This table gives calculated formation energy, volume per atom and density for 17 crystals that contain zirconium. The method is PBEsol, and the program is GPAW. Mean atomic masses are given by the formula of each crystal and are not results of the calculations.

```
crystal,structure,formation energy (eV/atom),volume per atom (Å³),mean atomic mass (u),density (g/cm³)
ZrTiO4,P2_1/m,-3.1951,10.657,33.85,5.274
ZrSiC2,R3m,0.0305,13.139,35.83,4.529
ZrVC2,P4/nmm,-0.5470,10.879,41.55,6.342
ZrHfTiGeO8,P222,-2.9814,10.272,43.18,6.981
ZrTi2VSi4,Pmmm,-0.5104,14.674,43.78,4.954
ZrGeSn2O8,I-4,-2.1157,10.854,44.11,6.748
Zr2Ti2NbN5,Immm,-1.7543,10.564,44.11,6.934
ZrFe6Si6,P6/mmm,-0.5935,12.075,45.75,6.292
ZrPd3Si3Ge,Pm,-0.5273,15.450,70.92,7.623
ZrHfSiGeS2,Pmm2,-1.2669,16.739,72.42,7.185
ZrHfAl2Ni2,P-62m,-0.6646,15.439,73.51,7.907
ZrAl2Ru3,P-3m1,-0.6475,14.465,74.73,8.579
Zr4SiGe7,Cm,-0.7098,17.541,75.12,7.111
ZrW5N6,C2/m,-0.3702,10.687,91.21,14.171
Zr2TeSe,Amm2,-1.1505,21.166,97.25,7.630
ZrVTe8,P422,-0.3972,28.313,116.30,6.821
ZrTaZnIr,P4mm,-0.3115,16.875,132.44,13.033
```

The largest volume per atom belongs to ZrVTe8 (28.313 Å³), the smallest volume per atom to ZrHfTiGeO8 (10.272 Å³). Crystals with a higher mean atomic mass mostly have a larger volume per atom as well. ZrW5N6 and ZrTi2VSi4 go against the tendency. With 91.21 u against 43.78 u, the mean atomic mass of ZrW5N6 is higher, while its volume per atom, 10.687 Å³, is smaller than that of ZrTi2VSi4, 14.674 Å³. Another exception: Zr2Ti2NbN5 has a higher mean atomic mass than ZrSiC2 (44.11 u against 35.83 u), yet its volume per atom is smaller, 10.564 Å³ compared with 13.139 Å³. Among the 3 crystals that contain oxygen, the mean volume per atom is 10.594 Å³. The other crystals give a mean of 15.572 Å³.